**Extinction coefficient at 589 nm, refractive index at 589 nm and median optical transition energy of crystals that contain germanium**

The table lists extinction coefficient at 589 nm, refractive index at 589 nm and median optical transition energy for 13 crystals that contain germanium. All values are calculated with r2SCAN (shifted to the HSE06 gap) in VASP 6.6.1.

```
crystal,structure,extinction coefficient at 589 nm,refractive index at 589 nm,median optical transition energy (eV)
Mo3Si4Ge2,C2,2.12,6.0,3.5
Cu2GeS3,Cc,0.91,3.4,4.7
ZnCu2GeSe4,I-42m,0.89,3.3,4.8
MgGeP2,I-42d,0.00,3.2,5.1
Ge2PN3,P2_1,0.00,3.2,5.9
Cu2HgGeS4,I-42m,0.39,3.1,5.2
ZnCu2GeS4,I-42m,0.18,3.0,6.4
MgAg2GeSe4,I-4,0.26,2.9,5.7
Mg2Ag4GeSnSe8,C2,0.28,2.9,5.6
ZnGeO3,R3c,0.00,2.0,11.8
Sr2SiGeO6,P4/mmm,0.00,1.9,12.6
ZnGeO3,R-3,0.00,1.9,12.2
Li8GeSnO8,Amm2,0.00,1.7,11.6
```

Median optical transition energy tends to fall as refractive index at 589 nm rises in this table. For Ge2PN3 the refractive index at 589 nm is higher than for Mg2Ag4GeSnSe8 (3.2, 2.9), but the median optical transition energy is higher (5.9 eV, 5.6 eV). Median optical transition energy is highest for Sr2SiGeO6 (12.6 eV) and lowest for Mo3Si4Ge2 (3.5 eV).